## Calculated change in volume per atom, distance to the site's neighbours and density of states near the Fermi level of point defects in crystals that contain tin

For 10 point defects in crystals that contain tin we list here the change in volume per atom, distance to the site's neighbours and density of states near the Fermi level, which were obtained from calculations with r2SCAN+D3(BJ), carried out in the unnamed code.

| crystal | crystal structure | defect | change in volume (%) | mean distance to neighbours (Å) | DOS within 0.4 eV of the Fermi level (states/eV per atom) |
|---|---|---|---|---|---|
| CdSnTe3 | R3m | 25% Sb | 0.11 | 3.0722 | 0.5 |
| ZrSnTe4 | P-3m1 | Bi-doped, cell of 24 atoms | 1.28 | 3.0490 | 0.4 |
| Nb2Sn2SeS7 | P3m1 | Bi-doped, cell of 36 atoms | 3.01 | 2.7810 | 0.3 |
| TiPt2SnSe8 | P3m1 | Al-doped, cell of 48 atoms | -2.58 | 2.5688 | 0.3 |
| Sn2TeSeS2 | Cm | Br-doped, cell of 24 atoms | 2.83 | 2.9379 | 0.2 |
| NbSn2Se3S3 | P3m1 | As-doped, cell of 36 atoms | -0.16 | 2.5736 | 0.2 |
| NbSnSeS3 | Cm | N-doped, cell of 36 atoms | -1.63 | 1.8344 | 0.2 |
| AlCuSnO4 | Imma | 12.5% N | -0.07 | 1.8607 | 0.2 |
| Pt3SnSe6S2 | P3m1 | As-doped, cell of 48 atoms | -1.07 | 2.4938 | 0.1 |
| CdSn5O6 | Pmm2 | N-doped, cell of 24 atoms | 0.47 | 2.1683 | 0.1 |

Among these crystals the distance to the site's neighbours is largest for CdSnTe3 with 25% Sb, at 3.0722 Å, and smallest for N-doped NbSnSeS3, at 1.8344 Å. Comparing the density of states near the Fermi level with the distance to the site's neighbours, one finds that the two mostly rise together, a higher density of states near the Fermi level going with a larger distance to the site's neighbours in most of the table. Compare Al-doped TiPt2SnSe8 and Br-doped Sn2TeSeS2. Although the density of states near the Fermi level of Al-doped TiPt2SnSe8 is higher (0.3 states/eV per atom against 0.2 states/eV per atom), its distance to the site's neighbours (2.5688 Å) is smaller than the 2.9379 Å of Br-doped Sn2TeSeS2. Grouping the crystals shows a mean distance to the site's neighbours of 3.0197 Å for the 3 that contain tellurium, set against 2.3258 Å for all the others.